The 16 films that contain silicon in the table below were calculated with HSE06@PBE in GPAW, and for each we give the electron affinity, ionisation energy and minimum direct gap. Structural relaxation was carried out separately, with r2SCAN, ahead of these calculations.

| crystal | crystal structure | film | electron affinity (eV) | ionisation energy (eV) | minimum direct gap (eV) |
|---|---|---|---|---|---|
| Sr2HfSiO6(110) | Fm-3m | 8.2 Å | 3.6 | 6.35 | 2.772 |
| ZnSiAsP(010) | Cc | 3.9 Å | 4.0 | 6.06 | 2.034 |
| Si3As3N(0001) | P6_3/m | 3.8 Å | 3.3 | 6.21 | 2.935 |
| SrGaSiH(11-20) | P3m1 | 8.4 Å | 3.1 | 4.21 | 1.154 |
| SiSn(11-20) | wurtzite | 4.2 Å, H-capped | 2.5 | 5.79 | 3.651 |
| MgSiO3(001) | C2/c | 4.9 Å | 2.0 | 7.09 | 5.139 |
| SiGeO4(010) | Pc | 14.2 Å | 4.4 | 9.37 | 4.967 |
| HfSiO4(010) | Cmmm | 6.6 Å | 4.5 | 8.57 | 4.065 |
| MgSiN2(11-20) | R-3m | 8.5 Å | 1.9 | 5.54 | 3.652 |
| Si3Ge2Sn(11-20) | P3m1 | 8.1 Å, H-capped | 3.1 | 4.94 | 1.798 |
| GeSiC2(100) | P-4m2 | 7.9 Å, H-capped | 2.3 | 5.30 | 3.173 |
| ZnSiN2(100) | Pna2_1 | 7.9 Å | 3.1 | 6.52 | 3.442 |
| Si3Sn(010) | Fmm2 | 9.6 Å, H-capped | 3.5 | 4.79 | 1.514 |
| Si5Sn(010) | Imm2 | 17.8 Å, H-capped | 3.5 | 4.54 | 1.095 |
| Rb2SiF6(110) | Fm-3m | 11.9 Å | 1.1 | 9.86 | 8.714 |
| SiGe4(100) | C2/m | 11.5 Å, H-capped | 3.3 | 4.88 | 1.790 |

The minimum direct gap is largest for Rb2SiF6(110) (8.714 eV) and smallest for Si5Sn(010) (1.095 eV). The ionisation energy and the minimum direct gap largely go together in this set: a higher ionisation energy usually comes with a larger minimum direct gap. The trend does not hold for Sr2HfSiO6(110) and MgSiN2(11-20). Although the ionisation energy of Sr2HfSiO6(110) is higher (6.35 eV versus 5.54 eV), its minimum direct gap (2.772 eV) is smaller than that of MgSiN2(11-20) (3.652 eV).